## Computed change in volume per atom, distance to the site's neighbours and substitution energy for mercury-doped crystals

Calculation setup: HSE06, code unnamed. The table gives change in volume per atom, distance to the site's neighbours and substitution energy for 11 mercury-doped crystals.

| crystal | crystal structure | defect | change in volume (%) | mean distance to neighbours (Å) | substitution energy (eV) |
|---|---|---|---|---|---|
| ZnAg2SiO4 | Pc | Hg-doped, cell of 32 atoms | 2.6 | 2.21 | 3.18 |
| BeCdGe2P4 | I-4 | Hg-doped, cell of 40 atoms | -0.1 | 2.50 | 0.47 |
| Al3Ni2 | P-3m1 | Hg-doped, cell of 30 atoms | 1.6 | 2.74 | 1.69 |
| Zn4CdTe4Se | Imm2 | Hg-doped, cell of 50 atoms | 0.0 | 2.76 | 0.76 |
| GaAgTe2 | I-42d | Hg-doped, cell of 32 atoms | 0.9 | 2.81 | 1.35 |
| AlAgTe2 | I-42d | Hg-doped, cell of 32 atoms | 1.0 | 2.81 | 1.86 |
| CdTe | wurtzite | Hg-doped, cell of 36 atoms | 0.0 | 2.84 | 0.66 |
| Al5Mo | R-3c | Hg-doped, cell of 48 atoms | 1.0 | 2.85 | 1.13 |
| NbAl3 | I4/mmm | Hg-doped, cell of 36 atoms | 1.0 | 2.86 | 1.35 |
| CdSe | rock salt | Hg-doped, cell of 32 atoms | 1.4 | 2.89 | 0.95 |
| In2Au | antifluorite | Hg-doped, cell of 24 atoms | 0.3 | 2.90 | 0.42 |

Substitution energy tends to follow change in volume per atom: the entries with a larger change in volume per atom mostly show a higher substitution energy. Hg-doped CdSe goes against this: its change in volume per atom is larger than that of Hg-doped GaAgTe2 (1.4 % against 0.9 %), yet its substitution energy is lower (0.95 eV against 1.35 eV). 4 of the crystals contain cadmium. Their mean change in volume per atom is 0.3 %, compared with 1.2 % for the rest.